For 8 crystals that contain vanadium, the table gives the maximum atomic spin moment and density of states near the Fermi level that WC calculations in FLEUR MaX-R8.1 yield. PBEsol provides the relaxed crystal structures that these calculations start from. Calculations of this kind do not show whether all of these crystals can be made, and some of them exist only on paper.

| crystal | structure | max. spin moment of an atom (μB) | DOS within 0.2 eV of the Fermi level (states/eV per atom) |
|---|---|---|---|
| NbVO4 | Cmmm | 1.38 | 0.543 |
| VCuTeSe | Pmm2 | 1.85 | 0.448 |
| VGa3 | Pm-3n | 1.77 | 1.154 |
| VO2 | rutile | 0.89 | 0.504 |
| TiVCrN3 | P3m1 | 2.09 | 0.545 |
| SrVO3 | cubic perovskite | 0.00 | 0.311 |
| VInO3 | R3c | 1.61 | 0.604 |
| HfVCu2O4 | P4/mmm | 1.96 | 0.338 |

The smallest maximum atomic spin moment belongs to SrVO3 (0.00 μB), the largest maximum atomic spin moment to TiVCrN3 (2.09 μB). We find no clear pattern between the density of states near the Fermi level and the maximum atomic spin moment in these crystals.